Below are the calculated density and band gap of 13 crystals of space group Pmm2 that contain oxygen. The calculations used PBEsol as implemented in the unnamed plane-wave code.

```
crystal     density (g/cm³)  band gap (eV)
ZrTi3O8               4.652          2.788
Si3GeO8               4.785          3.852
Nb2O5                 5.118          1.380
BaSrZrTiO6            5.691          2.439
VSn2SbO6              5.947          0.000
W3MoO12               6.267          0.348
Ba2VFeO6              6.473          0.000
Ba2VCoO6              6.508          0.000
W3TeO12               6.585          1.419
ZnCdSn2O4             6.664          1.204
ZrTiSnPbO6            6.879          1.487
ZrHf3O8               9.504          4.382
Hf3NbO8               9.688          0.000
```

Although the density of ZrHf3O8 (9.504 g/cm³) is close to that of Hf3NbO8 (9.688 g/cm³), the two differ noticeably in band gap, with 4.382 eV against 0.000 eV. Within this set, there is no evident tendency linking density with band gap. Separating the table into crystals that contain vanadium and those that do not gives mean band gaps of 0.000 eV for the 3 in the first group and 1.930 eV for the rest.

As is common for PBEsol, the calculated band gaps are usually below the measured values.